On the mean nearest-neighbour distance and formation energy of crystals of space group I-4m2 that contain gallium

Using GPAW with PBE, the mean nearest-neighbour distance and formation energy were computed for 14 crystals of space group I-4m2 that contain gallium. The table below summarises the results.

```
crystal     mean nearest-neighbour distance (Å)  formation energy (eV/atom)
Ga2InSb2P                                2.6099                       -0.15
RbGa3                                    2.8514                       -0.16
Ga3AsP2                                  2.4232                       -0.38
CsRb2Ga9                                 2.8690                       -0.16
GaPb                                     2.9727                        0.15
SrAl3Ga                                  2.8080                       -0.26
GaIn2As3                                 2.5957                       -0.27
GaSi                                     2.6172                        0.27
Al2GaSbAs2                               2.5350                       -0.31
Ga2InAs3                                 2.5360                       -0.30
Cs2RbGa9                                 2.8707                       -0.16
AlGa2AsP2                                2.4155                       -0.46
Ga2InSbAs2                               2.5835                       -0.24
AlGa2As2N                                2.2792                       -0.17
```

The table showed a tendency for the formation energy to be higher in crystals where the mean nearest-neighbour distance was larger. This tendency did not hold for Ga2InAs3 and AlGa2As2N. Although Ga2InAs3 had the larger mean nearest-neighbour distance (2.5360 Å against 2.2792 Å), its formation energy of -0.30 eV/atom was lower than the -0.17 eV/atom of AlGa2As2N. The 7 crystals that contain arsenic had a mean formation energy of -0.30 eV/atom, compared with -0.07 eV/atom for the others. Of the crystals in the table, GaSi had the highest formation energy, at 0.27 eV/atom, and AlGa2AsP2 the lowest, at -0.46 eV/atom.